**Table of minimum direct gaps for crystals that contain iodine**

For 11 crystals that contain iodine, the table gives the minimum direct gaps as calculated in Quantum ESPRESSO 7.5 at the PBE level. These calculations start from structures relaxed with PBEsol. The mean atomic mass was obtained from the formula and is not an output of the runs.

```
crystal	structure	minimum direct gap (eV)	mean atomic mass (u)
IClO	R-3	1.5	59.4
LaSc2S4I	P4/mmm	0.8	60.5
Sn2IF3	Cmcm	2.5	70.2
TaCu3As2I2	Cmm2	0.8	96.9
CsSr2AsI2	P-6m2	0.7	106.1
In2IBr	Amm2	1.0	109.1
Cs2SnPbI6	P4/mmm	0.6	135.3
CsPbI3	Pnma	2.5	144.2
RbTl2BiI6	Fm-3m	2.5	146.5
RbTlPb2I6	P4/mmm	1.4	146.6
TlBiI4	Cmmm	1.0	153.5
```

In this table the minimum direct gap and the mean atomic mass show no clear relation.